Volume per atom and density, crystals that contain oxygen

Listed here are 11 crystals that contain oxygen and their volume per atom and density, each value calculated by SIESTA with PBEsol+U.

```json
[
  {"crystal": "Na6CuAgO4 (R-3)", "volume per atom (Å³)": 15.172, "density (g/cm³)": 3.405},
  {"crystal": "CrPbO4 (Pnma)", "volume per atom (Å³)": 15.041, "density (g/cm³)": 5.947},
  {"crystal": "ZrO2 (I4_1/amd)", "volume per atom (Å³)": 14.269, "density (g/cm³)": 4.780},
  {"crystal": "TaVO5 (Pmm2)", "volume per atom (Å³)": 12.867, "density (g/cm³)": 5.750},
  {"crystal": "Cr2AgBiO8 (I-4)", "volume per atom (Å³)": 12.405, "density (g/cm³)": 6.122},
  {"crystal": "CaTiO3 (R-3)", "volume per atom (Å³)": 12.151, "density (g/cm³)": 3.715},
  {"crystal": "AlInCu2O4 (P-3m1)", "volume per atom (Å³)": 11.977, "density (g/cm³)": 5.769},
  {"crystal": "CaTi2PbO6 (P4/mmm)", "volume per atom (Å³)": 11.954, "density (g/cm³)": 6.098},
  {"crystal": "TiO2 (I4_1/amd)", "volume per atom (Å³)": 11.629, "density (g/cm³)": 3.801},
  {"crystal": "V2ZnP4O14 (P-1)", "volume per atom (Å³)": 11.394, "density (g/cm³)": 3.575},
  {"crystal": "SiGeO4 (P2_1/c)", "volume per atom (Å³)": 8.733, "density (g/cm³)": 5.220}
]
```

No clear relation between volume per atom and density shows in this table. The mean atomic mass divided by the volume per atom gives the density. In u and Å³, the factor 1.6605 converts it to g/cm³.